A table of band gap, mean nearest-neighbour distance and density for crystals that contain oxygen

Using PBEsol as implemented in Quantum ESPRESSO, we computed the band gap, mean nearest-neighbour distance and density of 11 crystals that contain oxygen, and the table shows them side by side.

```
crystal,structure,band gap (eV),mean nearest-neighbour distance (Å),density (g/cm³)
BaPbO3,P6_3/mmc,1.1,2.3463,7.55
SbO2,fluorite,0.0,2.2744,7.05
InO,I4/mmm,0.6,2.1884,6.03
HfNbO4,R-3m,0.0,2.1527,8.99
BaTi2SnO6,P4/mmm,1.4,2.1221,6.08
HfSnO4,Pmn2_1,2.3,2.0711,8.10
PdRh2O4,spinel,0.0,2.0421,7.65
NbPbO3,I4/m,0.0,1.9845,7.57
Al2NiO4,spinel,0.0,1.9182,4.46
Zr2TiSiO8,C2/m,1.5,1.8837,4.92
MnBO3,R-3,0.3,1.5062,4.33
```

A close match in density does not guarantee one in band gap. BaPbO3 (7.55 g/cm³) and PdRh2O4 (7.65 g/cm³) show this, with band gaps of 1.1 eV and 0.0 eV. No clear link between density and band gap emerges from these rows.